## Calculated net spin moment per atom, density of states near the Fermi level and work function of films with (101) faces

The table lists the net spin moment per atom, density of states near the Fermi level and work function of 8 films with (101) faces, calculated with PBE in VASP. Structures: relaxed with PBEsol before these calculations.

| crystal | crystal structure | film | net moment per atom (μB) | DOS within 0.2 eV of the Fermi level (states/eV per atom) | work function (eV) |
|---|---|---|---|---|---|
| SrCo2P2(101) | I4/mmm | 7.1 Å | 0.0 | 0.532 | 4.2 |
| RbFe2As2(101) | I4/mmm | 7.2 Å | 0.6 | 0.746 | 3.7 |
| Ba3Mn6Sb2P4(101) | – | 11 Å, Sb at the surface | 0.7 | 0.650 | 4.2 |
| BaMn2P2(101) | – | 11 Å, P at the surface | 0.7 | 0.677 | 3.9 |
| CsFe2As2(101) | I4/mmm | 3.6 Å | 0.9 | 0.679 | 4.0 |
| KFe2As2(101) | I4/mmm | 3.6 Å | 0.9 | 0.625 | 4.3 |
| Fe3Ni5Ru2(101) | – | 10 Å, Ru at the surface | 1.2 | 1.148 | 5.2 |
| FeNi(101) | P4/mmm | 10.1 Å | 1.6 | 0.869 | 4.9 |

- The largest net spin moment per atom belongs to FeNi(101), at 1.6 μB. The smallest net spin moment per atom belongs to SrCo2P2(101), at 0.0 μB.
- Where the work function is larger, the net spin moment per atom is usually larger too.
- SrCo2P2(101) has a larger work function than BaMn2P2(101) (4.2 eV against 3.9 eV). Its net spin moment per atom is nevertheless smaller: 0.0 μB against 0.7 μB.
- The mean net spin moment per atom is 0.5 μB among the 3 crystals that contain phosphorus and 1.0 μB among the others.